**Computed values of distance to the site's neighbours and change in volume per atom for point defects in crystals that contain arsenic**

For 11 point defects in crystals that contain arsenic, the distance to the site's neighbours and change in volume per atom given below were calculated with MACE-MPA-0, using MACE.

```
crystal,crystal structure,defect,mean distance to neighbours (Å),change in volume (%)
Na4AsBr,I4/mmm,"S-doped, cell of 24 atoms",2.882,-3.1
Ca3Hg3As2P,P3,"Si-doped, cell of 27 atoms",3.035,-1.3
Ga2In4As5P,P3m1,"Si-doped, cell of 36 atoms",2.561,-0.3
Ga2InAsP2,Imm2,"Se-doped, cell of 30 atoms",2.652,0.1
Al2AsP,P3m1,"Zn-doped, cell of 48 atoms",2.449,0.3
In2AsP,P-4m2,12.5% Pb,2.739,2.1
Cu3AsS4,I-42m,"Sb-doped, cell of 32 atoms",2.586,2.4
In3AsP2,Pmm2,"Sn-doped, cell of 24 atoms",2.770,2.5
CdGeAs2,Aem2,25% Sb,2.712,2.9
K5Sr2As3,I4/mmm,"Sn-doped, cell of 30 atoms",3.794,3.4
Ga4SbAsP2,P3m1,25% Hg,2.554,4.9
```

No clear relation between the distance to the site's neighbours and the change in volume per atom is apparent in the table. Although their distance to the site's neighbours is almost equal, 2.561 Å for Si-doped Ga2In4As5P and 2.554 Å for Ga4SbAsP2 with 25% Hg, the two differ clearly in change in volume per atom: −0.3 % against 4.9 %. Of the crystals listed, Ga4SbAsP2 with 25% Hg has the largest change in volume per atom (4.9 %) and S-doped Na4AsBr the smallest (−3.1 %).